Table 1 gives calculated values of Drude plasma energy, density of states near the Fermi level and product of resistivity and mean free path for 11 crystals of two elements. The calculations used LDA and were run in VASP 6.6.1.

| crystal | structure | Drude plasma energy (eV) | DOS within 0.2 eV of the Fermi level (states/eV per atom) | resistivity × mean free path (×10⁻¹⁶ Ω m²) |
|---|---|---|---|---|
| NiRu2 | P-3m1 | 7.663 | 1.36 | 4.23 |
| PtIr | R-3m | 8.643 | 1.30 | 4.15 |
| ScCd | CsCl type | 4.150 | 1.10 | 10.96 |
| ReW | CsCl type | 8.847 | 0.86 | 4.69 |
| ZrB | rock salt | 6.852 | 0.57 | 7.11 |
| W3Mo | Fm-3m | 7.781 | 0.51 | 7.68 |
| YS | rock salt | 7.085 | 0.43 | 9.52 |
| VW3 | Fm-3m | 7.471 | 0.43 | 8.05 |
| LuAl3 | Cu3Au type | 6.117 | 0.30 | 12.69 |
| TiRu | CsCl type | 5.202 | 0.27 | 13.54 |
| NbAs | WC type | 2.056 | 0.21 | 49.27 |

The density of states near the Fermi level ranges from 0.21 states/eV per atom for NbAs to 1.36 states/eV per atom for NiRu2. Crystals with a larger product of resistivity and mean free path tend to have a lower density of states near the Fermi level. ScCd runs against this tendency when compared with W3Mo. Its product of resistivity and mean free path is larger, with 10.96 ×10⁻¹⁶ Ω m² as opposed to 7.68 ×10⁻¹⁶ Ω m². Its density of states near the Fermi level, however, is higher, with 1.10 states/eV per atom as opposed to 0.51 states/eV per atom.